Using SevenNet-l3i5 in SevenNet, we obtain the lattice parameter a and formation energy of 9 crystals of space group P-3m1 that contain tellurium. The table below lists the results. Unlike the other values, the mean atomic mass follows from the formula and requires no calculation.

```
crystal     mean atomic mass (u)  a (Å)  formation energy (eV/atom)
Ge2SnTe3                  107.80  4.341                      −0.144
ZnCoTe2                    94.88  4.139                      −0.147
MnCdTe2                   105.64  4.215                      −0.208
Ga3Te2S                    82.74  4.047                      −0.240
Al3Te2S                    61.37  3.984                      −0.244
CdSn2Te3                  122.10  4.475                      −0.291
Zn2SnTeSe2                 89.17  4.008                      −0.322
In3Te2S                   105.29  4.294                      −0.333
Eu3Te2S                   123.86  4.484                      −1.807
```

The table shows a general tendency for the lattice parameter a to increase along with the mean atomic mass, although not in every case. An exception is MnCdTe2: its mean atomic mass of 105.64 u is higher than that of In3Te2S (105.29 u), while its lattice parameter a of 4.215 Å is smaller than that of In3Te2S (4.294 Å).

The lattice parameter a is largest for Eu3Te2S, at 4.484 Å, and smallest for Al3Te2S, at 3.984 Å. Along the series Al3Te2S 3.984 Å, Ga3Te2S 4.047 Å, In3Te2S 4.294 Å, in which a single element descends its group, each step raises the lattice parameter a.